Table: lattice parameter c, lattice parameter b and band gap of crystals of space group P2 that contain tin

We look at 6 crystals of space group P2 that contain tin. Their lattice parameter c, lattice parameter b and band gap were calculated with PBEsol. The code was SIESTA 5.4.2.

```
crystal	c (Å)	b (Å)	band gap (eV)
SiGe2SnO8	4.864	5.390	1.7
SiGeSnO6	5.455	6.007	2.6
HfSiSnO6	5.727	6.309	3.3
InCu9Sn2	6.918	4.693	0.0
InAg9Sn2	7.622	5.115	0.0
InAu9Sn2	7.630	5.186	0.0
```

The mean band gap is 0.0 eV for the 3 crystals that contain indium, and 2.5 eV for the others. Band gap and lattice parameter b tend to go together. Where the band gap is larger, the lattice parameter b is usually larger too.